### Calculated density of states near the Fermi level and work function of films with (001) faces

Using CP2K with PBE, I calculated the density of states near the Fermi level and work function of 9 films with (001) faces, and these are the values. The geometries used here had been relaxed with PBEsol in advance.

```
crystal	crystal structure	film	DOS within 0.2 eV of the Fermi level (states/eV per atom)	work function (eV)
Ta2W5Si5Ge3(001)	–	12 Å, Ta at the surface	0.44	4.270
Ni3Sn4(001)	C2/m	15.0 Å	0.56	4.405
HfSn(001)	P2_13	5.6 Å	0.48	4.001
TaP4(001)	C2/c	5.5 Å	0.33	5.117
NiPdSiGe(001)	P2_1/m	6.0 Å	0.53	4.486
TiSi2(001)	Cmcm	3.6 Å	0.66	4.393
Cu2Au(001)	–	11 Å, Au at the surface	0.29	5.140
Ir(001)	fcc	15.3 Å	1.04	5.572
CrSb2(001)	Pnnm	7.8 Å	0.54	4.154
```

Across these crystals, the density of states near the Fermi level shows no clear dependence on the work function. The work function ranges from 4.001 eV for HfSn(001) to 5.572 eV for Ir(001).